Crystals of space group I-42m: volume per atom, band gap, formation energy and density

I ran r2SCAN calculations in VASP 6.6.1 for 8 crystals of space group I-42m. The table gives their volume per atom, band gap, formation energy and density.

```
crystal	volume per atom (Å³)	band gap (eV)	formation energy (eV/atom)	density (g/cm³)
KScNb2O6	12.1	0.00	-2.81	5.0
Cu3BiS4	20.2	0.00	-0.30	5.4
Cu2GeO4	11.6	0.00	-1.07	5.4
InAgSn2O6	12.4	0.33	-1.43	7.5
LiCu2SbS4	20.1	0.43	-0.55	4.0
CdCu2SiSe4	22.4	0.75	-0.48	5.4
In2HgTe4	36.1	0.85	-0.41	6.2
Zn2GaCuTe4	27.9	1.13	-0.46	5.8
```

The 3 crystals that contain oxygen have a mean band gap of 0.11 eV. The others average 0.63 eV. Crystals with a larger band gap mostly have a larger volume per atom as well. It is a tendency, not a strict rule. InAgSn2O6 and Cu3BiS4 go against this. InAgSn2O6 has the larger band gap, 0.33 eV against 0.00 eV. Yet its volume per atom is smaller, 12.4 Å³ against 20.2 Å³.